We calculate the bulk modulus, density, Young's modulus and band gap of 11 crystals that contain calcium with PBEsol in VASP and collect the values in the table below.

```
crystal    structure  bulk modulus (GPa)  density (g/cm³)  Young's modulus (GPa)  band gap (eV)
CaRh2P2       I4/mmm                 151             6.68                 203.93          0.000
CaMg2AsN      P4/mmm                  80             3.49                 154.34          0.000
Ca3SbN         Pm-3m                  62             3.82                 124.07          0.314
Ca2SeS        P4/mmm                  56             3.32                  92.93          1.996
BaCa2PbO      P4/mmm                  48             5.62                  80.23          0.000
CaClF         P4/nmm                  60             3.13                  77.13          5.517
Ba2CaPbO      P4/mmm                  43             6.11                  67.91          0.000
CaSn3     Cu3Au type                  51             6.37                  61.84          0.000
K2CaH4        I4/mmm                  21             1.52                  35.73          3.204
Ca2BrCl3          Pm                  22             2.59                  30.11          4.824
Ca2AsCl         P3m1                  36             2.72                  28.72          1.678
```

K2CaH4 shows the lowest density, 1.52 g/cm³, and CaRh2P2 the highest, 6.68 g/cm³. Crystals with a higher density mostly have a smaller band gap. CaClF breaks the pattern relative to K2CaH4. Its density is higher (3.13 g/cm³ against 1.52 g/cm³), and still its band gap is larger (5.517 eV against 3.204 eV). The mean density is 2.81 g/cm³ for the 3 crystals that contain chlorine and 4.62 g/cm³ for all others.

We cannot tell from such calculations whether each of these crystals can be made, and some exist only on paper.